Here we have 12 crystals of space group Pmm2. Their density and volume per atom were computed with rVV10, using the unnamed plane-wave code. The mean atomic mass column is not a result of the calculations but follows from the formula.

| crystal | density (g/cm³) | mean atomic mass (u) | volume per atom (Å³) |
|---|---|---|---|
| SrPbAsI | 4.4 | 124.2 | 46.46 |
| TiWMo2Te8 | 7.4 | 120.4 | 26.89 |
| ReMo3Te8 | 7.8 | 124.6 | 26.51 |
| GaNiS2Br2 | 4.4 | 58.7 | 22.04 |
| HfTi2GeS8 | 3.8 | 50.3 | 21.85 |
| NbW3Se8 | 8.1 | 106.3 | 21.70 |
| TiTaMo2S8 | 4.9 | 56.4 | 19.19 |
| ZnGe2SnO4 | 4.9 | 49.2 | 16.53 |
| GaB3Sb2N2 | 4.9 | 46.7 | 15.99 |
| GaB3As2N2 | 4.0 | 35.0 | 14.69 |
| GaB3P2N2 | 2.8 | 24.0 | 14.05 |
| Re3WO12 | 7.7 | 58.4 | 12.60 |

The volume per atom runs from 12.60 Å³ for Re3WO12 up to 46.46 Å³ for SrPbAsI. The volume per atom and the mean atomic mass tend to go up together: where the volume per atom is larger, the mean atomic mass is mostly higher as well. The tendency does not hold for ZnGe2SnO4 compared with Re3WO12. Although the volume per atom of ZnGe2SnO4 is larger, at 16.53 Å³ against 12.60 Å³, its mean atomic mass of 49.2 u is lower than the 58.4 u of Re3WO12. Here the volume per atom increases step by step as one element moves down its group: GaB3P2N2 14.05 Å³, GaB3As2N2 14.69 Å³, GaB3Sb2N2 15.99 Å³.